**Formation energy, effective electron mass, effective hole mass and mean nearest-neighbour distance of crystals that contain silicon**

Calculations with r2SCAN in VASP 6.6.1 yielded the formation energy, effective electron mass, effective hole mass and mean nearest-neighbour distance of 16 crystals that contain silicon, which are listed below.

\begin{tabular}{lrrrrr}
\hline
crystal & structure & formation energy (eV/atom) & electron mass (mₑ) & hole mass (mₑ) & mean nearest-neighbour distance (Å) \\
\hline
Mg8SiGe3 & Pm-3m & -0.310 & 0.239 & 0.212 & 2.75 \\
Si3Sn & P-4m2 & 0.127 & 0.256 & 0.168 & 2.44 \\
Si4GeSn & P3m1 & 0.098 & 0.304 & 0.172 & 2.39 \\
Ag2HgSiSe3O & Cm & -0.542 & 0.173 & 0.582 & 2.17 \\
SnSiO3 & cubic perovskite & -1.878 & 0.328 & 0.411 & 1.99 \\
Si7SnC8 & F-43m & -0.154 & 0.349 & 0.614 & 1.90 \\
Si7SnC8 & Pm & -0.160 & 0.345 & 0.647 & 1.89 \\
SiGeSn2O8 & Immm & -2.047 & 0.257 & 1.373 & 1.86 \\
Mg4Si3GeN8 & P1 & -1.257 & 0.340 & 1.565 & 1.83 \\
ZnSiN2 & Pna2\_1 & -1.005 & 0.343 & 1.173 & 1.81 \\
ZrSiO4 & P2\_12\_12 & -3.123 & 1.001 & 1.567 & 1.81 \\
ZrSi2GeO8 & Imm2 & -2.697 & 0.480 & 1.610 & 1.80 \\
Hf4Ti2SiGeO16 & P-4m2 & -3.358 & 1.761 & 5.424 & 1.80 \\
HfSiSn2O8 & R3m & -2.289 & 0.702 & 3.163 & 1.79 \\
Hf2SiGeO8 & P2/c & -3.198 & 0.631 & 2.377 & 1.75 \\
SiP12O20 & I23 & -1.399 & 0.938 & 2.106 & 1.55 \\
\hline
\end{tabular}

Of all entries, Hf4Ti2SiGeO16 shows the largest effective electron mass, 1.761 mₑ, and Ag2HgSiSe3O the smallest, 0.173 mₑ. In general, a larger effective electron mass is accompanied by a smaller mean nearest-neighbour distance. One departure from the trend involves Si7SnC8 (F-43m) and Mg4Si3GeN8: Si7SnC8 (F-43m) has the larger effective electron mass of the two (0.349 mₑ versus 0.340 mₑ) but the larger mean nearest-neighbour distance (1.90 Å versus 1.83 Å). Despite a similar effective electron mass, 0.256 mₑ for Si3Sn and 0.257 mₑ for SiGeSn2O8, the two crystals differ considerably in mean nearest-neighbour distance: 2.44 Å and 1.86 Å.